The table lists the density, band gap, volume per atom and formation energy of 9 crystals of space group C2/c, all calculated with r2SCAN in VASP 6.6.1.

```
crystal     density (g/cm³)  band gap (eV)  volume per atom (Å³)  formation energy (eV/atom)
Sc3Ga2InN6            5.938           2.01                11.027                     -1.1084
LaNbSe4               5.640           0.28                26.877                     -1.3914
NaMgAlS3              2.250           2.85                20.967                     -1.2671
HfNb3N4               9.816           0.00                10.853                     -1.4988
TiTaNbN3              9.727           0.00                10.349                     -1.4214
LiInSi2O6             4.026           4.56                11.298                     -2.6931
ZrTi2N3               6.064           0.00                10.451                     -1.9260
MgZn2                 5.282           0.00                16.250                     -0.0324
LiNbSe3               5.036           0.00                22.209                     -0.9152
```

The highest density belongs to HfNb3N4 (9.816 g/cm³), the lowest density to NaMgAlS3 (2.250 g/cm³). There is a tendency for the density to be lower in crystals whose volume per atom is larger.

Compare LaNbSe4 with LiInSi2O6: a larger volume per atom for LaNbSe4 (26.877 Å³ against 11.298 Å³) comes with a higher density (5.640 g/cm³ against 4.026 g/cm³). Why is LaNbSe4 the denser crystal despite its larger volume per atom? Its atoms are heavier on average, 91.28 u compared with 27.39 u for LiInSi2O6. Since density is mean atomic mass divided by volume per atom, this accounts for the difference. For TiTaNbN3 and ZrTi2N3, the volumes per atom almost match at 10.349 Å³ and 10.451 Å³, yet the densities are clearly apart, 9.727 g/cm³ against 6.064 g/cm³.